Calculations with PBEsol in VASP have now been completed for 8 crystals that contain oxygen, and the table presents the resulting static permittivity, elastic constant C33 and elastic constant C13.

| crystal | structure | static relative permittivity | C33 (GPa) | C13 (GPa) |
|---|---|---|---|---|
| K2BrClO6 | R3m | 6.39 | 18.49 | 12 |
| AlAsO4 | I-4 | 4.28 | 46.13 | 17 |
| AlNO4 | I-4 | 5.19 | 65.77 | 43 |
| NaInO2 | R-3m | 10.38 | 144.52 | 45 |
| LaOF | R-3m | 14.37 | 180.30 | 83 |
| HfCdO3 | R3c | 24.92 | 224.18 | 134 |
| BaCaO2 | P-6m2 | 18.19 | 232.84 | 36 |
| YTaGe2O8 | I-4 | 21.27 | 296.51 | 134 |

Crystals with a higher elastic constant C33 tend to have a higher static permittivity as well, although the relation is not strict. This does not hold for AlAsO4 and K2BrClO6. The elastic constant C33 is 46.13 GPa for AlAsO4 and 18.49 GPa for K2BrClO6, while the static permittivity is 4.28 and 6.39, so the static permittivity of AlAsO4 is lower.